Effective hole mass and density for crystals that contain silicon

Included here are 8 crystals that contain silicon, each with its effective hole mass and density. The calculations were carried out in Quantum ESPRESSO at the AM05 level.

```
crystal                    hole mass (mₑ)  density (g/cm³)
CaSiO3 (cubic perovskite)           0.858              4.2
TiSiC2 (P-4m2)                      1.187              3.6
HfSi5N8 (F-43m)                     1.349              5.6
GeSiC2 (P-4m2)                      0.408              4.7
HfSiC2 (P6_3mc)                     1.309              7.3
Si5GeN8 (F-43m)                     0.760              4.5
ZnSiN2 (P3m1)                       0.620              4.8
ZrSiC2 (P6_3mc)                     0.692              4.5
```

The effective hole mass of a crystal here gives little indication of its density.